Calculated density, volume per atom, band gap and formation energy of crystals that contain zinc

We report here the density, volume per atom, band gap and formation energy of 15 crystals that contain zinc, each calculated with r2SCAN in VASP.

| crystal | structure | density (g/cm³) | volume per atom (Å³) | band gap (eV) | formation energy (eV/atom) |
|---|---|---|---|---|---|
| MgZnO2 | P-6m2 | 4.53 | 11.2 | 1.79 | -2.291 |
| Zn2CdCo6Si3 | Cmmm | 8.26 | 11.4 | 0.00 | -0.196 |
| ZnCdSn4O10 | Amm2 | 6.17 | 13.7 | 1.31 | -1.708 |
| Na2TaZnO4 | P-6m2 | 5.39 | 13.7 | 0.00 | -2.011 |
| ZnAg | CsCl type | 9.25 | 15.5 | 0.00 | -0.029 |
| Zn3Se2S | P-3m1 | 5.97 | 17.9 | 0.00 | -0.562 |
| Zn3P2 | Pn-3m | 4.76 | 18.0 | 0.00 | -0.071 |
| LuZnCuAs2 | P3m1 | 7.97 | 18.9 | 0.26 | -0.756 |
| Zn2PBr | R-3m | 5.22 | 19.2 | 0.00 | -0.377 |
| Mg7Zn | P-6m2 | 2.32 | 21.0 | 0.00 | 0.006 |
| Zn2TeSe | P4/mmm | 6.59 | 21.3 | 0.00 | -0.333 |
| Zn2Cu4GeSnSe8 | Amm2 | 5.58 | 22.5 | 0.00 | -0.451 |
| ZnSnTe2 | R-3m | 6.62 | 27.5 | 0.00 | -0.231 |
| K4ZnHgCl8 | Pm | 2.80 | 29.9 | 3.54 | -1.741 |
| ZnCdHgTe3 | Cm | 6.40 | 32.9 | 0.68 | -0.433 |

For these crystals, knowing the formation energy gives little indication of the volume per atom. ZnCdHgTe3 shows the largest volume per atom in the set, 32.9 Å³, and MgZnO2 the smallest, 11.2 Å³.

Of the crystals in the table, 3 contain tellurium. Their mean volume per atom is 27.2 Å³, whereas that of the others is 17.7 Å³. Although their formation energies are almost equal, -1.708 eV/atom for ZnCdSn4O10 and -1.741 eV/atom for K4ZnHgCl8, the volumes per atom differ markedly: 13.7 Å³ against 29.9 Å³.